**Lattice parameter c, Debye temperature and mean nearest-neighbour distance of crystals with the wurtzite structure**

Using MACE 0.3.16 and MACE-MPA-0, the lattice parameter c, Debye temperature and mean nearest-neighbour distance were calculated for 14 crystals with the wurtzite structure, as listed in the table below.

| crystal | c (Å) | elastic Debye temperature (K) | mean nearest-neighbour distance (Å) |
|---|---|---|---|
| BN | 4.185 | 1726.0 | 1.56 |
| AlN | 5.026 | 871.0 | 1.90 |
| BP | 5.333 | 850.4 | 1.97 |
| MgO | 5.176 | 616.7 | 1.99 |
| InN | 5.788 | 369.0 | 2.19 |
| PaN | 6.385 | 218.4 | 2.22 |
| HgO | 6.018 | 109.2 | 2.29 |
| CuCl | 6.380 | 186.7 | 2.34 |
| ZnS | 6.311 | 339.2 | 2.36 |
| AlP | 6.383 | 521.4 | 2.38 |
| GaP | 6.392 | 391.0 | 2.39 |
| MgS | 6.482 | 362.2 | 2.47 |
| InP | 6.925 | 278.0 | 2.59 |
| CdSe | 7.188 | 169.6 | 2.70 |

As a rule, the Debye temperature goes down as the lattice parameter c goes up, though not in every case. It does not hold for MgS and HgO. Here the crystal with the larger lattice parameter c, MgS (6.482 Å against 6.018 Å), is also the one whose Debye temperature is higher (362.2 K against 109.2 K). Of all the crystals listed, BN comes out with the highest Debye temperature (1726.0 K), while HgO has the lowest (109.2 K).